# Calculated distance to the site's neighbours and change in volume per atom, point defects in crystals that contain aluminium

The following table holds distance to the site's neighbours and change in volume per atom of 11 point defects in crystals that contain aluminium, as computed with optB88-vdW in CP2K.

| crystal | crystal structure | defect | mean distance to neighbours (Å) | change in volume (%) |
|---|---|---|---|---|
| Al3Ga3PN5 | P3m1 | Pb-doped, cell of 36 atoms | 2.4847 | 4.134 |
| ScAlN2 | R-3m | 12.5% Si | 2.4453 | 14.663 |
| Nb2AlMo2C3 | P6_3/mmc | 25% W | 2.0972 | -0.117 |
| Nb2Al3Cu | P6_3/mmc | 25% Pd | 2.5311 | 0.813 |
| VAlFe2 | Immm | 25% Zn, +2% biaxial strain in the (110) plane | 2.5397 | 2.603 |
| Nb6AlIn | Pm-3 | 4.17% Ta | 3.0594 | -0.109 |
| Nb2AlCu | Pmmm | 25% Zn, +1% biaxial strain in the (001) plane | 2.8395 | 0.644 |
| TiAlRu2 | P4/mmm | 25% Ag | 2.7211 | 4.104 |
| AlGa2As3 | P3m1 | Zn-doped, cell of 36 atoms | 2.4877 | -0.033 |
| AlPt3 | Cu3Au type | Cd-doped, cell of 32 atoms | 2.8525 | 1.281 |
| AlRu | CsCl type | Au-doped, cell of 32 atoms | 2.6471 | 1.273 |

The change in volume per atom and the distance to the site's neighbours vary here without any clear connection. We split the table: 4 crystals contain niobium and average 0.308 % for the change in volume per atom, the remaining ones 4.004 %. The change in volume per atom spans from -0.117 % for Nb2AlMo2C3 with 25% W to 14.663 % for ScAlN2 with 12.5% Si.